Values of band gap, ionisation energy and electron affinity for 9 films with (100) faces are given below. They were calculated with VASP at the LDA level. The crystal structures were relaxed beforehand with r2SCAN.

| crystal | crystal structure | film | band gap (eV) | ionisation energy (eV) | electron affinity (eV) |
|---|---|---|---|---|---|
| GeSn(100) | Pmna | 6.4 Å, H-capped | 0.7 | 4.73 | 4.0 |
| InI(100) | Cmcm | 9.5 Å | 1.7 | 5.55 | 3.8 |
| Sc2GeTe4(100) | I-4m2 | 8.7 Å | 0.5 | 5.00 | 4.5 |
| Ga3As2P(100) | I-4m2 | 4.0 Å | 1.5 | 5.45 | 3.9 |
| MgZn2Te3(100) | Imm2 | 8.7 Å | 1.9 | 5.60 | 3.7 |
| ZrS2(100) | Pca2_1 | 6.4 Å | 1.2 | 4.66 | 3.5 |
| SiO2(100) | I4_1/amd | 3.5 Å | 5.0 | 8.36 | 3.3 |
| ZnSn2O3(100) | C2/m | 8.9 Å | 1.9 | 5.16 | 3.3 |
| GaTlTe2(100) | I4/mcm | 12.5 Å | 0.6 | 5.57 | 4.9 |

A larger electron affinity tends to go with a smaller band gap. This is a tendency, not a strict rule. An exception: InI(100) has a larger electron affinity than ZrS2(100) (3.8 eV against 3.5 eV), yet its band gap of 1.7 eV is larger than the 1.2 eV of ZrS2(100). SiO2(100) and Sc2GeTe4(100) mark the two ends of the band gap range. The value is 5.0 eV for SiO2(100) and 0.5 eV for Sc2GeTe4(100).